# Results for films with (111) faces: surface energy and mean nearest-neighbour distance

This table gives the surface energy and mean nearest-neighbour distance of 19 films with (111) faces. The values are results of calculations with MACE-MPA-0 in MACE 0.3.16.

| crystal | crystal structure | film | surface energy (J/m²) | mean nearest-neighbour distance (Å) |
|---|---|---|---|---|
| Rh(111) | fcc | 4.4 Å | 1.894 | 2.69 |
| Al2Au(111) | antifluorite | 6.9 Å | 0.890 | 2.57 |
| Ag(111) | fcc | 9.6 Å | 0.702 | 2.93 |
| Te(111) | Pm-3m | 14.5 Å | 0.266 | 3.11 |
| K(111) | bcc | 16.6 Å | 0.081 | 4.57 |
| Ni3Pd(111) | Cu3Au type | 6.3 Å | 1.836 | 2.51 |
| Mg2Pb(111) | antifluorite | 12.0 Å | 0.420 | 2.93 |
| Co(111) | fcc | 10.2 Å | 2.259 | 2.44 |
| Cs2SnCl6(111) | Fm-3m | 18.6 Å | 0.072 | 2.76 |
| Cs2WCl6(111) | Fm-3m | 6.1 Å | 0.068 | 2.68 |
| Al3Ni(111) | Cu3Au type | 6.7 Å | 0.708 | 2.61 |
| MnBe3(111) | Cu3Au type | 5.6 Å | 2.216 | 2.19 |
| TiNi3(111) | Cu3Au type | 4.1 Å | 1.758 | 2.44 |
| CeSn3(111) | Cu3Au type | 10.9 Å | 0.656 | 3.22 |
| Fe3Pd(111) | Cu3Au type | 8.6 Å | 1.718 | 2.56 |
| Mg3Cd(111) | Cu3Au type | 12.7 Å | 0.530 | 3.14 |
| Fe3Ge(111) | Cu3Au type | 8.4 Å | 1.615 | 2.52 |
| Na2S(111) | antifluorite | 7.5 Å | 0.311 | 2.82 |
| CoSi2(111) | fluorite | 9.2 Å | 1.503 | 2.30 |

The mean nearest-neighbour distance and the surface energy tend to move in opposite directions. Where the mean nearest-neighbour distance is larger, the surface energy is mostly lower. Compare CeSn3(111) and Cs2WCl6(111). The mean nearest-neighbour distance of CeSn3(111) is larger, at 3.22 Å against 2.68 Å. Yet its surface energy is higher: 0.656 J/m² against 0.068 J/m². At the top of the range lies Co(111), with a surface energy of 2.259 J/m². At the bottom lies Cs2WCl6(111), with 0.068 J/m².